Below you will find 16 crystals that contain tellurium. Their mean nearest-neighbour distance and density were calculated with CHGNet 0.3.0, and the chgnet package was the program used. The column with the mean atomic mass is worked out from the formula and is not an output of the calculations.

```
crystal	structure	mean nearest-neighbour distance (Å)	density (g/cm³)	mean atomic mass (u)
MgCdTe2	P3m1	2.8235	4.615	98.0
Mg2Cd2TeS3	Pmmm	2.7138	4.750	62.2
Ge2TeS	Pm	2.5682	4.976	76.2
Zn5Te2Se2S	Imm2	2.5031	5.071	77.2
NaSbTe2	R-3m	3.1420	5.167	100.0
HfSnTe4	I-4	2.7599	5.366	134.6
GeSnTeS	R3m	2.8641	5.492	87.8
Cd6TeSe2S3	P4/mmm	2.7650	6.018	88.0
GeTe	rock salt	3.0061	6.120	100.1
CdTe	P3_121	2.9110	6.120	120.0
Ba2MgTeO6	Fm-3m	2.1761	6.209	52.3
SrPbTe2	R-3m	3.3158	6.212	137.5
SnPb2Te2Se	Imm2	3.1187	7.326	144.5
ZnPbTe2	I4/mcm	2.8823	7.331	131.9
ZnPbTe2	R-3m	3.0122	7.446	131.9
CuBiTeO	P4/nmm	2.5324	8.679	104.0
```

One trend stands out: when the mean nearest-neighbour distance is larger, the mean atomic mass is in most cases higher too. Looking closely, NaSbTe2 and HfSnTe4 do not fit the pattern. The mean nearest-neighbour distance is 3.1420 Å for NaSbTe2 and 2.7599 Å for HfSnTe4, while the mean atomic mass is 100.0 u for NaSbTe2 and 134.6 u for HfSnTe4, so the mean atomic mass of NaSbTe2 is lower. Likewise, comparing GeSnTeS and CuBiTeO shows that the tendency does not always hold. The mean nearest-neighbour distance is larger for GeSnTeS (2.8641 Å) than for CuBiTeO (2.5324 Å), but the mean atomic mass is lower for GeSnTeS (87.8 u) than for CuBiTeO (104.0 u). Two crystals, NaSbTe2 and SnPb2Te2Se, have nearly equal mean nearest-neighbour distance (3.1420 Å, 3.1187 Å). Their mean atomic mass, on the other hand, is clearly different: 100.0 u compared with 144.5 u. Among these crystals, SrPbTe2 has the largest mean nearest-neighbour distance (3.3158 Å). The smallest value, 2.1761 Å, is found for Ba2MgTeO6.